We ran PBEsol calculations in the unnamed plane-wave code for 14 crystals of space group Cmmm. The table shows the resulting mean nearest-neighbour distance, formation energy and product of resistivity and mean free path.

```
crystal,mean nearest-neighbour distance (Å),formation energy (eV/atom),resistivity × mean free path (×10⁻¹⁶ Ω m²)
ZrHf2N,2.22,-1.02,18.3
TaWSi4,2.64,-0.48,17.7
NbWSi4,2.64,-0.51,17.2
VWSi4,2.56,-0.50,16.9
Hf2NbN,2.18,-0.84,15.4
In3CoNi2,2.57,-0.12,12.7
V5Sn,2.53,-0.05,12.7
V5Si,2.52,-0.28,12.1
V5Au,2.48,-0.05,10.7
HfW2N,2.13,-0.40,9.8
TiCo2Mo,2.58,-0.14,6.3
Ta5Mo,2.78,-0.05,5.8
TiMo,2.64,-0.09,5.3
TaNb,2.84,0.00,4.2
```

TaNb has the smallest product of resistivity and mean free path of all entries. ZrHf2N has the largest product of resistivity and mean free path. Compare the formation energy and product of resistivity and mean free path columns. Mostly, where the formation energy is higher, the product of resistivity and mean free path is smaller. The trend is not strict. For V5Sn the formation energy is −0.05 eV/atom, for TiCo2Mo it is −0.14 eV/atom. So V5Sn has the higher formation energy. But the product of resistivity and mean free path of V5Sn (12.7 ×10⁻¹⁶ Ω m²) is larger than that of TiCo2Mo (6.3 ×10⁻¹⁶ Ω m²). 3 crystals in the table contain molybdenum. Their mean product of resistivity and mean free path is 5.8 ×10⁻¹⁶ Ω m². For the others, the mean is 13.4 ×10⁻¹⁶ Ω m².